## Volume per atom and density for a set of crystals that contain osmium

For 18 crystals that contain osmium we tabulate the volume per atom and density. These are computed results, obtained with PBEsol using the unnamed code. The mean atomic mass in the table is not a calculated result. It follows directly from the chemical formula.

| crystal | structure | mean atomic mass (u) | volume per atom (Å³) | density (g/cm³) |
|---|---|---|---|---|
| OsPb | P2_13 | 198.71 | 18.72 | 17.628 |
| ScOs2 | P6_3/mmc | 141.81 | 16.27 | 14.474 |
| HfOsSi | P-62m | 132.27 | 15.40 | 14.259 |
| TiOs | CsCl type | 119.05 | 14.35 | 13.779 |
| HoOs2Ge2 | I4/mmm | 138.13 | 17.47 | 13.127 |
| OsB2 | P6_3/mmc | 70.62 | 8.94 | 13.110 |
| MnCoOsSi | F-43m | 83.05 | 11.91 | 11.581 |
| Al2Os | I4/mmm | 81.40 | 13.77 | 9.816 |
| OsSe2 | rutile | 116.06 | 20.01 | 9.632 |
| Ru3OsAs8 | C2/m | 91.07 | 16.61 | 9.104 |
| CsTlOs4O12 | I-4m2 | 71.68 | 14.28 | 8.333 |
| Ba2InOsO6 | Fm-3m | 67.57 | 13.76 | 8.152 |
| BaSrOsO4 | I4mm | 68.45 | 14.17 | 8.022 |
| SrZnOsO4 | I4mm | 58.18 | 12.80 | 7.546 |
| Ba3ZrOsO7 | I4mm | 67.12 | 14.82 | 7.519 |
| Al4FeOs | Pmc2_1 | 59.00 | 13.33 | 7.348 |
| Sr3ZrOsO7 | I4mm | 54.69 | 13.80 | 6.579 |
| Ca3ZrOsO7 | I4mm | 42.81 | 13.05 | 5.448 |

The highest density in the table belongs to OsPb, at 17.628 g/cm³, and the lowest to Ca3ZrOsO7, at 5.448 g/cm³. The density and the mean atomic mass tend to rise together: a higher density mostly goes with a higher mean atomic mass. One case running against this is OsB2, whose density (13.110 g/cm³) exceeds that of Ru3OsAs8 (9.104 g/cm³) while its mean atomic mass (70.62 u) is lower than that of Ru3OsAs8 (91.07 u). Although the atoms of Ru3OsAs8 are heavier, it is less dense than OsB2. The reason is that they take up more room: the volume per atom is 16.61 Å³ for Ru3OsAs8 against 8.94 Å³ for OsB2, and density is mean atomic mass divided by volume per atom.